# Table of volume per atom, Young's modulus, longitudinal speed of sound and elastic constant C12 for crystals of three elements

This table covers 10 crystals of three elements. For each, it gives the volume per atom, Young's modulus, longitudinal speed of sound and elastic constant C12. We calculated them with EAM in LAMMPS 22 Jul 2025.

| crystal | volume per atom (Å³) | Young's modulus (GPa) | longitudinal speed of sound (km/s) | C12 (GPa) |
|---|---|---|---|---|
| TiTaMo6 (P4/mmm) | 16.0 | 275.27 | 6.0 | 161 |
| Ta3WMo3 (R3m) | 16.6 | 260.37 | 5.0 | 170 |
| FePdPt2 (P4/mmm) | 13.9 | 202.52 | 4.7 | 226 |
| Fe3Pd4Pt (P4/mmm) | 13.6 | 165.52 | 4.7 | 106 |
| AlCuPt2 (I-4m2) | 14.0 | 165.49 | 4.5 | 180 |
| CoNi2Pt3 (P4/mmm) | 12.7 | 164.35 | 4.3 | 158 |
| Ta2CoMo (Heusler) | 15.8 | 137.21 | 4.2 | 158 |
| FeCoPd (I4mm) | 12.6 | 123.70 | 4.8 | 113 |
| NiCu2Ag (P4mm) | 13.3 | 80.47 | 4.1 | 72 |
| AlCu2Pt (P-3m1) | 13.2 | 67.62 | 3.4 | 115 |

The longitudinal speed of sound ranges from 3.4 km/s for AlCu2Pt to 6.0 km/s for TiTaMo6. In most cases, a higher Young's modulus comes with a higher longitudinal speed of sound.

AlCuPt2 and FeCoPd break the pattern. The Young's modulus is 165.49 GPa for AlCuPt2 and 123.70 GPa for FeCoPd. The longitudinal speed of sound is 4.5 km/s for AlCuPt2 and 4.8 km/s for FeCoPd, so that of AlCuPt2 is lower. A mean longitudinal speed of sound of 4.0 km/s holds for the 3 crystals that contain copper. The other crystals have a mean longitudinal speed of sound of 4.8 km/s.